**Mean nearest-neighbour distance and density of crystals that contain tantalum**

Below you'll find the mean nearest-neighbour distance and density of 16 crystals that contain tantalum. Everything was calculated in UPET at the PET-OMat-S level.

```
crystal	structure	mean nearest-neighbour distance (Å)	density (g/cm³)
TaNb2N3	P-6m2	2.237	10.24
TaP	P-62m	2.435	9.79
TaSi5SnC5	P3m1	1.963	5.39
Ta2WB6	R-3m	1.987	12.36
TaVO4	I4_1md	1.986	7.10
Ta3AlNi8	R3m	2.500	11.39
TaNbPtRu5	Pmm2	2.746	13.53
TaW2MoC4	Amm2	2.214	13.37
Ta2NbVO10	Cm	1.888	5.79
Ta7Co6	R-3m	2.561	14.42
HfTa2Nb2N5	I4/mmm	2.206	11.86
BaMgTa2N4	I-4m2	2.158	8.78
TiTa2Co8W	P3m1	2.472	11.92
TaInO4	P2/c	1.982	7.95
TiTa	P3m1	2.900	10.53
Ca2LaTaO6	I4/m	2.136	5.57
```

TiTa has the largest mean nearest-neighbour distance here, 2.900 Å. At the other end is Ta2NbVO10, with 1.888 Å. There's a general trend here: the larger the mean nearest-neighbour distance, the higher the density, more or less. It doesn't hold for TaP compared with Ta2WB6. Its mean nearest-neighbour distance is larger (2.435 Å against 1.987 Å), yet its density, at 9.79 g/cm³, is lower than that of Ta2WB6, at 12.36 g/cm³. TiTa and TaW2MoC4 don't follow it either: TiTa has the larger mean nearest-neighbour distance, 2.900 Å to 2.214 Å for TaW2MoC4, but a density of 10.53 g/cm³, which is lower than the 13.37 g/cm³ of TaW2MoC4. If you only looked at mean nearest-neighbour distance, you'd call TaSi5SnC5 (1.963 Å) and Ta2WB6 (1.987 Å) alike. Their density of 5.39 g/cm³ and 12.36 g/cm³ says otherwise.